# Band gap and effective hole mass for a set of crystals that contain titanium

The table lists the band gap and effective hole mass of 8 crystals that contain titanium, calculated with BLYP in SIESTA. The crystal structures come from an earlier relaxation with PBEsol.

```
crystal             band gap (eV)  hole mass (mₑ)
Ti2NiPtGe2 (R3m)              0.9           1.014
BaSrTi2O6 (Fm-3m)             1.9           1.147
BaTiAl2O6 (P4/mmm)            0.4           1.734
SrHfTiPbO6 (Pmmm)             2.4           0.503
SrTi2PbO6 (Amm2)              1.8           0.647
Hf3TiO8 (Pmm2)                2.7           1.587
BaCaTi2O6 (Fm-3m)             1.9           1.138
Mg2TiO4 (P-3m1)               4.5           2.696
```

At 2.696 mₑ, the effective hole mass of Mg2TiO4 is the largest in the table. At 0.503 mₑ, that of SrHfTiPbO6 is the smallest. The effective hole mass does not follow the band gap in any clear way here.